**Computed minimum direct gap, density and effective electron mass for crystals of three elements**

Here we have 9 crystals of three elements. For each one, the minimum direct gap, density and effective electron mass were calculated with r2SCAN in VASP.

| crystal | structure | minimum direct gap (eV) | density (g/cm³) | electron mass (mₑ) |
|---|---|---|---|---|
| HfCdN2 | I4_1/amd | 2.10 | 10.434 | 0.228 |
| ScAuO2 | R-3m | 2.31 | 8.180 | 0.627 |
| Pb4Se3S | P-6m2 | 1.46 | 6.482 | 0.281 |
| Al3InN4 | Pm-3m | 4.07 | 5.451 | 0.359 |
| SiGeO4 | Pnc2 | 4.20 | 5.425 | 0.344 |
| BaCaF4 | P4/mmm | 7.06 | 4.255 | 0.665 |
| BaSr2Cl6 | P-6 | 5.13 | 3.630 | 0.595 |
| Al3B4N7 | R3m | 4.66 | 3.356 | 0.421 |
| ZrSi3O8 | P-4m2 | 5.24 | 2.116 | 0.732 |

HfCdN2 has the highest density here, 10.434 g/cm³. ZrSi3O8 has the lowest, 2.116 g/cm³. Put the density next to the minimum direct gap. Where the density is higher, the minimum direct gap is mostly smaller. Not every pair follows this. For BaCaF4, the density is 4.255 g/cm³, above the 3.356 g/cm³ of Al3B4N7. But the minimum direct gap of BaCaF4 is 7.06 eV, which is larger than the 4.66 eV of Al3B4N7.